For 16 crystals that contain hafnium, the volume per atom, bulk modulus and shear modulus were calculated with PET-OMat-S using UPET, and the results are collected in the table below.

```
crystal,structure,volume per atom (Å³),bulk modulus (GPa),shear modulus (GPa)
ZrHfZn6,I4mm,16.6,93.0,44.30
HfTaGa4,Pmmm,17.3,105.3,53.91
ZrHfSn,P-62m,22.8,111.0,50.26
HfPdO3,R-3,12.8,144.1,46.65
HfWSi4,Amm2,15.2,151.1,59.14
Hf6CoNi3Si6,Cm,15.2,166.1,84.57
Y3HfN4,Cmmm,13.8,180.3,133.74
HfTiB2,Pmc2_1,11.9,192.3,159.21
HfSi4GeN8,I-4,11.0,210.6,88.48
Zr3HfCN3,Amm2,12.3,235.3,145.25
Hf2TiCN2,Imm2,11.3,245.3,157.01
Hf2TiVN4,P4mm,10.7,246.2,133.52
ZrHfTi2Re8,P3m1,16.9,255.5,58.18
Hf2Ti2NbN5,I4mm,10.8,261.1,126.54
Hf2RuWN4,Pmmm,10.9,262.8,112.77
HfTa2N3,P-6m2,11.3,289.2,139.98
```

The volume per atom and the bulk modulus broadly move in opposite directions: entries whose volume per atom is larger mostly have a bulk modulus that is lower. One departure from the trend involves ZrHfTi2Re8 and HfPdO3. The volume per atom is 16.9 Å³ for ZrHfTi2Re8 and 12.8 Å³ for HfPdO3, whereas the bulk modulus is 255.5 GPa and 144.1 GPa respectively, so the bulk modulus of ZrHfTi2Re8 is higher despite its larger volume per atom. In the same way, although the volume per atom of HfTa2N3 (11.3 Å³) is larger than that of Hf2TiVN4 (10.7 Å³), the bulk modulus of HfTa2N3 (289.2 GPa) is higher than that of Hf2TiVN4 (246.2 GPa). The volume per atom ranges from 10.7 Å³ for Hf2TiVN4 up to 22.8 Å³ for ZrHfSn. A mean volume per atom of 11.5 Å³ is found for the 8 crystals that contain nitrogen, and one of 16.1 Å³ for those that do not.